The table lists mean nearest-neighbour distance and surface energy for 11 films that contain selenium, calculated with SevenNet-l3i5 in SevenNet.

```
crystal	crystal structure	film	mean nearest-neighbour distance (Å)	surface energy (J/m²)
CaSe(001)	rock salt	11.9 Å	2.944	0.350
CdSe(110)	zinc blende	8.8 Å	2.630	0.269
Mg2SeS(110)	P4/mmm	10.6 Å	2.603	0.273
Mg3Cd3Te2SeS3(10-10)	P31m	6.5 Å	2.517	0.297
PdTeSe(11-20)	P3m1	4.0 Å	2.515	0.193
Cd5Se2S3(11-20)	R3m	4.2 Å	2.504	0.247
Ti3Se4(0001)	P6_3/m	8.9 Å	2.502	0.668
Ba2Bi2Se3O2(010)	C2/m	8.3 Å	2.416	0.388
Bi2SeO2(101)	I4/mmm	11.1 Å	2.387	0.387
CoSe(11-20)	NiAs type	7.1 Å	2.336	0.074
GaCuSeS(010)	Cc	11.5 Å	2.306	0.368
```

In this table, mean nearest-neighbour distance and surface energy show no clear relation to each other. Of all the entries, CaSe(001) reaches the largest mean nearest-neighbour distance and GaCuSeS(010) the smallest, with 2.944 Å and 2.306 Å respectively. Although the mean nearest-neighbour distance of PdTeSe(11-20) (2.515 Å) is close to that of Ti3Se4(0001) (2.502 Å), the two differ noticeably in surface energy, with 0.193 J/m² against 0.668 J/m².